The table covers 15 crystals of space group I-42d. Their band gap and formation energy were not measured but calculated, using PBEsol as implemented in VASP.

| crystal | band gap (eV) | formation energy (eV/atom) |
|---|---|---|
| In2SnPb | 0.0 | 0.0585 |
| TlCuTe2 | 0.0 | −0.0795 |
| CuSbN2 | 0.0 | 0.4621 |
| La4Sn2Pb | 0.0 | −0.7432 |
| GaInSb2 | 0.0 | −0.0934 |
| ZnGeAs2 | 0.1 | −0.1261 |
| B2SeC | 0.6 | 0.0420 |
| KGaTe2 | 1.3 | −0.6230 |
| MgZnSe2 | 1.9 | −0.9293 |
| NaInS2 | 2.0 | −0.8616 |
| LiBS2 | 2.2 | −0.8489 |
| MgGeN2 | 2.6 | −0.6974 |
| CaTiN2 | 2.6 | −1.4602 |
| Be2SeS | 2.6 | −0.9416 |
| GePbH2O4 | 3.8 | −1.3979 |

At the two ends of the range of formation energy stood CuSbN2 with 0.4621 eV/atom and CaTiN2 with −1.4602 eV/atom. A larger band gap tended to go with a lower formation energy in this table. Not every pair followed it. B2SeC had a larger band gap than La4Sn2Pb (0.6 eV against 0.0 eV), but a formation energy of 0.0420 eV/atom, which was higher than the −0.7432 eV/atom of La4Sn2Pb.